Table: change in volume per atom, substitution energy, density of states near the Fermi level and distance to the site's neighbours for scandium-doped crystals

All values below come from r2SCAN calculations in the unnamed code and give the change in volume per atom, substitution energy, density of states near the Fermi level and distance to the site's neighbours of 9 scandium-doped crystals.

```
crystal  crystal structure                      defect  change in volume (%)  substitution energy (eV)  DOS within 0.4 eV of the Fermi level (states/eV per atom)  mean distance to neighbours (Å)
HfN              rock salt  Sc-doped, cell of 54 atoms                 -0.09                    -1.039                                                       0.26                            2.262
TaC              rock salt  Sc-doped, cell of 54 atoms                  0.24                    -1.289                                                       0.28                            2.264
NbN                WC type  Sc-doped, cell of 36 atoms                  0.12                    -0.036                                                       0.27                            2.266
ZrHfN2                 P-1  Sc-doped, cell of 32 atoms                 -0.42                    -0.840                                                       0.29                            2.267
TiTa3C3                R3m  Sc-doped, cell of 28 atoms                  0.74                    -0.363                                                       0.33                            2.289
ZrHf3C4               Pmmm  Sc-doped, cell of 32 atoms                 -0.26                     0.875                                                       0.14                            2.346
YB4                 P4/mbm  Sc-doped, cell of 40 atoms                 -0.88                     0.731                                                       0.11                            2.798
Ti                  P6/mmm  Sc-doped, cell of 36 atoms                  0.92                     0.263                                                       0.99                            3.010
ZrOs2             P6_3/mmc  Sc-doped, cell of 36 atoms                 -0.10                     0.025                                                       0.86                            3.083
```

Of all entries, Sc-doped TaC shows the lowest substitution energy, -1.289 eV, and Sc-doped ZrHf3C4 the highest substitution energy, 0.875 eV. Sorting by substitution energy roughly sorts by distance to the site's neighbours too: the higher the substitution energy, the larger the distance to the site's neighbours, on the whole. Exceptions exist, among them Sc-doped ZrHf3C4 and Sc-doped ZrOs2. The substitution energy of Sc-doped ZrHf3C4 is higher (0.875 eV versus 0.025 eV), while its distance to the site's neighbours is smaller (2.346 Å versus 3.083 Å). Averaged over the 3 crystals that contain nitrogen, the substitution energy is -0.638 eV. The others average 0.040 eV.

All defects here carry no charge, and their energies assume exchange of atoms with the pure elements.